Calculations with WC in SIESTA gave the work function and density of states near the Fermi level of the 8 films that contain vanadium shown below. Relaxation of the structures was done separately, with PBE, before the present calculations.

| crystal | crystal structure | film | work function (eV) | DOS within 0.2 eV of the Fermi level (states/eV per atom) |
|---|---|---|---|---|
| ScVC2(11-20) | R-3m | 7.7 Å | 3.6 | 0.4 |
| Ta3V2MoC6(11-20) | – | 9 Å, Mo at the surface | 4.2 | 0.5 |
| VWN2(10-10) | P-3m1 | 9.7 Å | 4.3 | 0.5 |
| NbVN2(11-20) | P3m1 | 4.7 Å | 3.5 | 0.5 |
| V2O3(0001) | R-3c | 7.2 Å | 2.9 | 0.5 |
| VWSi2Ge2(010) | Cmmm | 8.0 Å | 4.4 | 0.6 |
| VW2Si6(001) | Fmmm | 6.8 Å | 4.4 | 0.7 |
| TiVCo2Si2(010) | P2_1/m | 3.6 Å | 4.5 | 0.9 |

- Of all entries, TiVCo2Si2(010) has the largest work function, at 4.5 eV. V2O3(0001) has the smallest, at 2.9 eV.
- The density of states near the Fermi level and the work function broadly increase together across the table.
- V2O3(0001) and ScVC2(11-20) depart from this. V2O3(0001) has the higher density of states near the Fermi level (0.5 states/eV per atom against 0.4 states/eV per atom), yet its work function is smaller (2.9 eV against 3.6 eV).
- Dividing the table by whether the crystals contain silicon gives 3 crystals with a mean work function of 4.4 eV and a remainder with a mean of 3.7 eV.